Computed maximum shift of a host atom, outward shift of the neighbours, maximum gap near the Fermi level and defect formation energy for point defects in crystals that contain sodium

The table below lists maximum shift of a host atom, outward shift of the neighbours, maximum gap near the Fermi level and defect formation energy for 10 point defects in crystals that contain sodium, calculated with PBEsol in the unnamed plane-wave code.

```
crystal      crystal structure                                      defect  max. shift of a host atom (Å)  mean outward shift of neighbours (Å)  max. gap near the Fermi level (eV)  defect formation energy (eV)
Na2BrF                    R-3m                Na vacancy, cell of 51 atoms                          0.328                                 0.314                                3.18                           3.3
Na2Cu2TeO6                C2/m         Na-on-Cu antisite, cell of 33 atoms                          0.299                                 0.234                                0.67                          −1.6
Na4CuPdF8                  P-1   F vacancy (site 3 of 4), cell of 27 atoms                          0.756                                 0.132                                1.33                           3.6
Na2H6SeSO10                 P1  Na vacancy (site 1 of 2), cell of 39 atoms                          0.290                                 0.096                                4.01                           5.8
NaLiAsPN4                  I-4                Li vacancy, cell of 31 atoms                          0.088                                 0.081                                3.83                           4.1
NaCrS2                    R-3m                 S vacancy, cell of 27 atoms                          0.046                                 0.035                                0.37                           3.3
Na3SbSe4                 I-43m         Sb-on-Na antisite, cell of 32 atoms                          0.737                                 0.029                                0.33                           2.3
Na2PS3                    C2/m  Na vacancy (site 2 of 2), cell of 35 atoms                          0.255                                 0.011                                2.77                           3.1
NaMgBO3                   C2/c                 B vacancy, cell of 35 atoms                          0.563                                −0.030                                3.21                          10.2
NaLiAl2Se4              C222_1                Na vacancy, cell of 31 atoms                          0.492                                −0.113                                2.47                           3.0
```

Maximum gap near the Fermi level tends to follow defect formation energy: the entries with a higher defect formation energy mostly show a larger maximum gap near the Fermi level. Compare the S vacancy in NaCrS2 with the Na vacancy in NaLiAl2Se4: defect formation energy 3.3 eV against 3.0 eV, so the S vacancy in NaCrS2 has the higher defect formation energy. Its maximum gap near the Fermi level, 0.37 eV, is still smaller than the 2.47 eV of the Na vacancy in NaLiAl2Se4.

Another case of this kind concerns the F vacancy in Na4CuPdF8 and the Na vacancy in Na2PS3. Of the two, the F vacancy in Na4CuPdF8 has the higher defect formation energy, 3.6 eV as opposed to 3.1 eV, whereas its maximum gap near the Fermi level is smaller: 1.33 eV against 2.77 eV for the Na vacancy in Na2PS3. Maximum gap near the Fermi level ranges from 0.33 eV for the Sb-on-Na antisite in Na3SbSe4 to 4.01 eV for the Na vacancy in Na2H6SeSO10. Defect energies are for neutral defects, with atoms exchanged with the pure elements.